Computed electron affinity, ionisation energy and minimum direct gap for a set of films with (10-10) faces

Here you find 6 films with (10-10) faces with their electron affinity, ionisation energy and minimum direct gap, each calculated with PBE0@PBE in GPAW. You start from structures that were already relaxed with PBE.

```
crystal	crystal structure	film	electron affinity (eV)	ionisation energy (eV)	minimum direct gap (eV)
C(10-10)	P6_3/mmc	4.4 Å, H-capped	0.50	4.60	4.10
Ca2PbF6(10-10)	P-3m1	10.4 Å	1.52	8.34	6.92
NaSrP(10-10)	P-62m	20.0 Å	1.64	3.52	1.87
MgZnSe2(10-10)	P6_3mc	3.6 Å	2.86	7.07	4.21
AlP(10-10)	wurtzite	13.5 Å	3.33	6.50	3.37
ZnS(10-10)	P6_3mc	7.8 Å	3.52	6.27	2.75
```

- You can see a tendency for the ionisation energy to be higher where the minimum direct gap is larger.
- C(10-10) does not fit this tendency: its minimum direct gap is larger than that of AlP(10-10) (4.10 eV against 3.37 eV), yet its ionisation energy is lower, 4.60 eV against 6.50 eV.
- Of all entries, Ca2PbF6(10-10) shows the largest minimum direct gap (6.92 eV) and NaSrP(10-10) the smallest (1.87 eV).